Computed Young's modulus and longitudinal speed of sound of crystals of space group Cmmm

In LAMMPS 22 Jul 2025, we ran EAM calculations on 13 crystals of space group Cmmm. The table holds the resulting Young's modulus and longitudinal speed of sound.

| crystal | Young's modulus (GPa) | longitudinal speed of sound (km/s) |
|---|---|---|
| TiPt2 | 119.61 | 4.1 |
| CoCu2Ag | 86.33 | 4.2 |
| Fe2CoPt | 121.34 | 4.2 |
| AgPd3 | 119.59 | 4.4 |
| Fe9Pd2Pt | 121.01 | 4.5 |
| Fe2CoCu | 112.33 | 4.7 |
| CoNiPd2 | 152.52 | 4.9 |
| Ni3Pd | 164.34 | 5.0 |
| FeCoPd2 | 158.75 | 5.1 |
| Fe2Ni9Pt | 191.45 | 5.2 |
| CoNiCu2 | 176.95 | 5.2 |
| Fe2Ni9Pd | 179.47 | 5.3 |
| Fe2Co3Pt | 209.40 | 5.3 |

The Young's modulus and the longitudinal speed of sound tend to move together in this table, although not every pair of crystals follows the pattern. One exception is Fe2CoPt, whose Young's modulus of 121.34 GPa is higher than the 112.33 GPa of Fe2CoCu, whilst its longitudinal speed of sound, 4.2 km/s, is lower than 4.7 km/s. Among the crystals in the table, 5 contain nickel. Their mean longitudinal speed of sound is 5.1 km/s, compared with 4.6 km/s for all others.